**Surface energy and mean nearest-neighbour distance in films that contain nitrogen from calculations**

This table lists the surface energy and mean nearest-neighbour distance of 19 films that contain nitrogen. The values were calculated with PET-OMat-S in UPET.

```json
[
  {"crystal": "MgSc2N(11-20)", "crystal structure": "P6_3/mmc", "film": "4.8 Å", "surface energy (J/m²)": 1.21, "mean nearest-neighbour distance (Å)": 2.336},
  {"crystal": "In2SbN(11-20)", "crystal structure": "R3m", "film": "3.9 Å", "surface energy (J/m²)": 0.16, "mean nearest-neighbour distance (Å)": 2.292},
  {"crystal": "In2PN(11-20)", "crystal structure": "P3m1", "film": "3.8 Å", "surface energy (J/m²)": 0.37, "mean nearest-neighbour distance (Å)": 2.174},
  {"crystal": "Y2Sc3N5(010)", "crystal structure": "Immm", "film": "4.7 Å", "surface energy (J/m²)": 0.94, "mean nearest-neighbour distance (Å)": 2.172},
  {"crystal": "Nb3CN2(010)", "crystal structure": "Immm", "film": "6.6 Å", "surface energy (J/m²)": 1.06, "mean nearest-neighbour distance (Å)": 2.157},
  {"crystal": "WN(11-20)", "crystal structure": "WC type", "film": "7.2 Å", "surface energy (J/m²)": 1.80, "mean nearest-neighbour distance (Å)": 2.146},
  {"crystal": "ZrHf3N4(11-20)", "crystal structure": "R-3m", "film": "6.4 Å", "surface energy (J/m²)": 2.25, "mean nearest-neighbour distance (Å)": 2.135},
  {"crystal": "HfTiN(100)", "crystal structure": "Cmmm", "film": "10.4 Å", "surface energy (J/m²)": 1.92, "mean nearest-neighbour distance (Å)": 2.127},
  {"crystal": "NbN(11-20)", "crystal structure": "WC type", "film": "5.9 Å", "surface energy (J/m²)": 2.66, "mean nearest-neighbour distance (Å)": 2.113},
  {"crystal": "HfTi5N6(100)", "crystal structure": "C2/m", "film": "12.9 Å", "surface energy (J/m²)": 1.38, "mean nearest-neighbour distance (Å)": 2.103},
  {"crystal": "Sc4AlN5(100)", "crystal structure": "C2/m", "film": "13.6 Å", "surface energy (J/m²)": 3.04, "mean nearest-neighbour distance (Å)": 2.103},
  {"crystal": "Ti2CN(110)", "crystal structure": "P4/mmm", "film": "6.4 Å", "surface energy (J/m²)": 1.35, "mean nearest-neighbour distance (Å)": 2.100},
  {"crystal": "Zr3HfN4(100)", "crystal structure": "Imm2", "film": "4.7 Å", "surface energy (J/m²)": 1.99, "mean nearest-neighbour distance (Å)": 2.095},
  {"crystal": "VW2N3(010)", "crystal structure": "Amm2", "film": "8.5 Å", "surface energy (J/m²)": 2.18, "mean nearest-neighbour distance (Å)": 2.088},
  {"crystal": "MoN(110)", "crystal structure": "I4/mmm", "film": "6.0 Å", "surface energy (J/m²)": 1.64, "mean nearest-neighbour distance (Å)": 2.010},
  {"crystal": "Ca3BN3(110)", "crystal structure": "P4/mmm", "film": "5.1 Å", "surface energy (J/m²)": 0.57, "mean nearest-neighbour distance (Å)": 1.882},
  {"crystal": "VN(11-20)", "crystal structure": "wurtzite", "film": "7.4 Å", "surface energy (J/m²)": 1.27, "mean nearest-neighbour distance (Å)": 1.873},
  {"crystal": "Ga3AlN4(010)", "crystal structure": "Cm", "film": "4.7 Å", "surface energy (J/m²)": 1.88, "mean nearest-neighbour distance (Å)": 1.867},
  {"crystal": "AlAuC2N4(010)", "crystal structure": "C2/m", "film": "7.9 Å", "surface energy (J/m²)": 0.13, "mean nearest-neighbour distance (Å)": 1.419}
]
```

The mean nearest-neighbour distance does not show a clear connection to the surface energy here.